The table below lists the band gap and elastic constant C12 of 6 crystals of two elements, all calculated with rev-vdW-DF2 in Quantum ESPRESSO.

| crystal | band gap (eV) | C12 (GPa) |
|---|---|---|
| SiH (P-3m1) | 1.983 | 29.4 |
| HgI2 (P4_2/nmc) | 0.948 | 5.0 |
| AuBr (P4_2/ncm) | 1.389 | 18.6 |
| AuI (P4_2/ncm) | 1.299 | 9.2 |
| HC (P-3m1) | 3.530 | 42.7 |
| AuCl (P4_2/ncm) | 1.728 | 19.6 |

The order by elastic constant C12 and the order by band gap match completely in this table. The elastic constant C12 spans from 5.0 GPa for HgI2 up to 42.7 GPa for HC. Along AuCl 19.6 GPa, AuBr 18.6 GPa, AuI 9.2 GPa, where one element descends its group, the elastic constant C12 drops steadily from one member to the next.